Crystals of three elements compared by degree of spin polarisation near the Fermi level and volume per atom

This table holds calculated values of degree of spin polarisation near the Fermi level and volume per atom for 7 crystals of three elements. The calculations used PBEsol and were run in VASP.

| crystal | degree of spin polarisation (%) | volume per atom (Å³) |
|---|---|---|
| LaCoO3 (cubic perovskite) | 79.08 | 10.78 |
| Mn5Co4Pd (P4/mmm) | 67.49 | 11.77 |
| Mn4Co3Pd (P4/mmm) | 70.37 | 11.94 |
| Mn3Zn4Au (Cmmm) | 48.30 | 13.53 |
| TiPt4Mo (F-43m) | 9.61 | 15.95 |
| ZrMnAu (C2/m) | 3.08 | 17.16 |
| GdYGe2 (Amm2) | 12.33 | 22.32 |

The table shows a tendency for the volume per atom to drop as the degree of spin polarisation near the Fermi level rises. Compare Mn4Co3Pd and Mn5Co4Pd: the degree of spin polarisation near the Fermi level is 70.37 % for Mn4Co3Pd and 67.49 % for Mn5Co4Pd, while the volume per atom is 11.94 Å³ and 11.77 Å³. Against the tendency, the volume per atom of Mn4Co3Pd is larger.